Table of substitution energy, distance to the site's neighbours and change in volume per atom for point defects in crystals that contain silicon

For each of 15 point defects in crystals that contain silicon, the table records the substitution energy, distance to the site's neighbours and change in volume per atom as calculated with SevenNet-0 in SevenNet.

```
crystal    crystal structure                                                               defect  substitution energy (eV)  mean distance to neighbours (Å)  change in volume (%)
Na2CdSiO4             C222_1                                           Ga-doped, cell of 32 atoms                      5.12                           1.8660                   2.0
Si2N2O                Cmc2_1                                           Ga-doped, cell of 30 atoms                      3.28                           1.8792                   2.6
NiSi2               fluorite                                            W-doped, cell of 48 atoms                      1.10                           2.5332                   1.9
Si2GeN4                   Pm                                           Sb-doped, cell of 28 atoms                      2.72                           1.9910                   2.7
ZrHfSi2O8              I-4m2                                            B-doped, cell of 36 atoms                      3.47                           1.5051                  -1.7
Co2Si                   Pnma                                           Ni-doped, cell of 24 atoms                     -0.23                           2.5273                   0.2
CoNi3Si8                Cmmm                                           Au-doped, cell of 24 atoms                      1.75                           2.5803                   4.6
Si3Ge3N8                 P-6                                           Sb-doped, cell of 28 atoms                      2.52                           2.0066                   2.6
LaMnSi2                 Cmcm    Gd-doped, −1% biaxial strain in the (010) plane, cell of 32 atoms                     -0.11                           3.1650                  -0.8
Si5Ge3                  P3m1                                           Ga-doped, cell of 32 atoms                      0.18                           2.4283                   0.1
Pt2Si                   Fmmm  Fe-doped, +1.2% biaxial strain in the (110) plane, cell of 24 atoms                      0.72                           2.6779                  -0.8
LaRu2Si2              I4/mmm                                           Ni-doped, cell of 25 atoms                      2.22                           2.4678                  -1.0
WSi2                  I4/mmm                                           Ce-doped, cell of 27 atoms                      0.35                           2.8012                   4.4
YRu2Si2               I4/mmm                                           Ce-doped, cell of 25 atoms                      0.14                           3.2418                   0.4
Si3Ge2                  R-3m                                           Sb-doped, cell of 30 atoms                      0.46                           2.6170                   1.5
```

Of the crystals listed, Au-doped CoNi3Si8 has the largest change in volume per atom, at 4.6 %, and B-doped ZrHfSi2O8 the smallest, at -1.7 %. Across the table, the substitution energy does not follow the change in volume per atom in any evident way. All defects are taken as neutral, with energies referred to exchange of atoms with the pure elements.